# Bulk modulus, formation energy and transverse speed of sound for a set of crystals that contain lithium

Listed below are the bulk modulus, formation energy and transverse speed of sound of 11 crystals that contain lithium, as calculated with PET-OMat-S in UPET 0.3.1.

| crystal | structure | bulk modulus (GPa) | formation energy (eV/atom) | transverse speed of sound (km/s) |
|---|---|---|---|---|
| SrLiTiH6 | F-43m | 36 | −0.22 | 3.127 |
| Li6SeC | P-6m2 | 36 | −0.26 | 2.952 |
| Li2GdIn | Heusler | 41 | −0.32 | 2.330 |
| NaLi3Ge8N12 | Cm | 123 | −0.35 | 4.223 |
| Li2CuSb | F-43m | 53 | −0.42 | 2.341 |
| Li3Sb | P4/mmm | 33 | −0.46 | 2.423 |
| LiAsSe2 | R-3m | 43 | −0.52 | 2.389 |
| Li4Zn4AsP3 | P-43m | 57 | −0.55 | 3.741 |
| LiLaCdSb2 | Pmmm | 40 | −0.58 | 1.923 |
| Li4SiGeS6 | P1 | 34 | −0.99 | 2.784 |
| LiAlS2 | I-42d | 46 | −1.30 | 3.447 |

Knowing the formation energy of a crystal here says little about its bulk modulus. Of all entries, SrLiTiH6 has the highest formation energy (−0.22 eV/atom) and LiAlS2 the lowest (−1.30 eV/atom).